Calculated defect formation energy and maximum shift of a host atom, point defects in crystals that contain silicon

The table lists the defect formation energy and maximum shift of a host atom of 15 point defects in crystals that contain silicon. All values were calculated with r2SCAN in the unnamed code.

| crystal | crystal structure | defect | defect formation energy (eV) | max. shift of a host atom (Å) |
|---|---|---|---|---|
| SiGe | P3m1 | Si-on-Ge antisite (next to 4 Ge), cell of 54 atoms | 0.0 | 0.04 |
| Ti2SiGe | P2/m | Si-on-Ge antisite, cell of 24 atoms | -0.1 | 0.10 |
| Sr3CaSi8 | R32 | Si vacancy (site 2 of 2), cell of 23 atoms | 1.1 | 0.41 |
| Tl2HgSiTe4 | I-42m | H interstitial, cell of 33 atoms | 0.9 | 0.95 |
| Si2GeO6 | C2 | Cu interstitial, cell of 37 atoms | 3.4 | 0.72 |
| Co3NiSi4 | R3 | Ni vacancy, cell of 31 atoms | 1.1 | 0.10 |
| Si3Ge3N8 | Imm2 | N vacancy (site 4 of 4), cell of 27 atoms | 4.7 | 0.13 |
| TiVSi2 | Pmmm | Ti vacancy, cell of 31 atoms | 2.2 | 0.13 |
| Sc4Ir7Si6 | Im-3m | Si vacancy, cell of 33 atoms | 3.7 | 0.22 |
| SiO2 | C2 | Cu interstitial, cell of 37 atoms | 3.7 | 0.14 |
| Ni2Si | antifluorite | Si interstitial, cell of 25 atoms | 1.1 | 0.04 |
| GaCuSiSe4 | I-4 | Cu vacancy, cell of 34 atoms | 0.9 | 0.14 |
| Ti6AlSiC4 | P-6m2 | C vacancy (site 2 of 2), cell of 47 atoms | 2.6 | 0.07 |
| NiPtSi2 | Pm | Ni vacancy (site 2 of 3), cell of 23 atoms | 1.7 | 0.11 |
| TiSi | Pnma | B interstitial, cell of 33 atoms | 1.5 | 0.23 |

In this set, the defect formation energy did not follow the maximum shift of a host atom in any clear way. All defects were treated as neutral. Their energies refer to atoms exchanged with the pure elements.